Calculated volume per atom, elastic constant C11 and elastic constant C44 of crystals of four elements

For 11 crystals of four elements, the volume per atom, elastic constant C11 and elastic constant C44 were calculated with PBEsol. The program used was Quantum ESPRESSO 7.5. The table below shows the results. Keep in mind that a calculated crystal is not necessarily one that can be made. Some of the crystals here exist only on paper.

```json
[
  {"crystal": "TiNbPC", "structure": "P4/mmm", "volume per atom (Å³)": 12.926, "C11 (GPa)": 397.54, "C44 (GPa)": 90},
  {"crystal": "TaAlPb2O6", "structure": "P4/mmm", "volume per atom (Å³)": 12.154, "C11 (GPa)": 362.80, "C44 (GPa)": 108},
  {"crystal": "NaLiCo2O4", "structure": "R-3m", "volume per atom (Å³)": 8.606, "C11 (GPa)": 346.67, "C44 (GPa)": 66},
  {"crystal": "MgZr2BrN3", "structure": "P4/mmm", "volume per atom (Å³)": 14.118, "C11 (GPa)": 346.65, "C44 (GPa)": 27},
  {"crystal": "Ca2ZrTiO6", "structure": "P4/mmm", "volume per atom (Å³)": 12.553, "C11 (GPa)": 301.33, "C44 (GPa)": 76},
  {"crystal": "AlB2SbP2", "structure": "I-4m2", "volume per atom (Å³)": 16.430, "C11 (GPa)": 226.41, "C44 (GPa)": 92},
  {"crystal": "InCdAsS", "structure": "R3m", "volume per atom (Å³)": 26.513, "C11 (GPa)": 94.15, "C44 (GPa)": 19},
  {"crystal": "Cu2HgSiSe4", "structure": "I-42m", "volume per atom (Å³)": 22.040, "C11 (GPa)": 92.73, "C44 (GPa)": 34},
  {"crystal": "NbAu3Te3Se", "structure": "R3m", "volume per atom (Å³)": 29.113, "C11 (GPa)": 54.70, "C44 (GPa)": 19},
  {"crystal": "K2IBrO6", "structure": "R3m", "volume per atom (Å³)": 16.950, "C11 (GPa)": 50.31, "C44 (GPa)": 17},
  {"crystal": "Cs2ScTlCl6", "structure": "Fm-3m", "volume per atom (Å³)": 32.596, "C11 (GPa)": 49.64, "C44 (GPa)": 1}
]
```

The highest elastic constant C11 in the table belongs to TiNbPC (397.54 GPa), and the lowest to Cs2ScTlCl6 (49.64 GPa). As a rule of thumb for this table, the larger the volume per atom, the lower the elastic constant C11. Not every pair of crystals follows it. The tendency does not hold for TiNbPC and NaLiCo2O4. For TiNbPC, the volume per atom is 12.926 Å³ and the elastic constant C11 is 397.54 GPa. For NaLiCo2O4, they are 8.606 Å³ and 346.67 GPa. So TiNbPC has the larger volume per atom but the higher elastic constant C11.